**Table of density and mean nearest-neighbour distance for crystals of space group P4/mmm that contain cobalt**

This table holds calculated values, not measured ones: the density and mean nearest-neighbour distance of 9 crystals of space group P4/mmm that contain cobalt, obtained with PBEsol in GPAW. I did not calculate the mean atomic mass. It comes directly from the chemical formula.

| crystal | density (g/cm³) | mean atomic mass (u) | mean nearest-neighbour distance (Å) |
|---|---|---|---|
| CoIr | 17.113 | 125.6 | 2.566 |
| Ta2NbCo9 | 11.739 | 82.1 | 2.540 |
| Al2CoOs | 10.012 | 75.8 | 2.537 |
| CoWSi2Ge2 | 9.154 | 74.0 | 2.514 |
| Co2CuMo | 9.940 | 69.3 | 2.508 |
| Co4Ni5Mo3 | 9.934 | 68.1 | 2.502 |
| Fe3Co4Ni5 | 9.041 | 58.1 | 2.463 |
| TiCo2Ni | 8.298 | 56.1 | 2.513 |
| CoNiSi2Ge2 | 6.415 | 53.2 | 2.361 |

As a tendency, the mean nearest-neighbour distance and the mean atomic mass rise together in this table. The tendency does not hold for TiCo2Ni and Co4Ni5Mo3. The mean nearest-neighbour distance of TiCo2Ni is 2.513 Å and that of Co4Ni5Mo3 is 2.502 Å, but the mean atomic mass of TiCo2Ni, 56.1 u, is lower than the 68.1 u of Co4Ni5Mo3. The largest mean nearest-neighbour distance in the table belongs to CoIr, at 2.566 Å, and the smallest to CoNiSi2Ge2, at 2.361 Å.